Crystals that contain sulfur: minimum direct gaps

This table collects calculated minimum direct gaps for 9 crystals that contain sulfur, obtained with LAK in VASP. Before these calculations, the structures were relaxed with a different method, rVV10. The column for mean atomic mass follows from the formula of each crystal and does not depend on the calculations.

```
crystal      structure  mean atomic mass (u)  minimum direct gap (eV)
SnS               Pnma                  75.4                     1.62
Ge4Sn4Te9S3         P1                 100.5                     0.73
Si4Sn4Te9S3         P1                  91.6                     1.37
Ge2SeS          Pmc2_1                  64.1                     1.66
Pb2SO            P-4m2                 115.6                     1.00
MoS2               R3m                  53.4                     1.75
WS2                R3m                  82.7                     1.93
WMoTe2S2          P3m1                  99.9                     1.25
Ge2SeS          P2_1/m                  64.1                     1.47
```

Crystals with a larger minimum direct gap mostly have a lower mean atomic mass. An exception is WS2, whose minimum direct gap of 1.93 eV is larger than that of Ge2SeS (P2_1/m) (1.47 eV), while its mean atomic mass, 82.7 u, is higher than that of Ge2SeS (P2_1/m), 64.1 u. WS2 has the largest minimum direct gap in the table, 1.93 eV, and Ge4Sn4Te9S3 has the smallest, 0.73 eV.

Some of the crystals considered here exist only on paper, and the calculations do not show whether all of them can be made.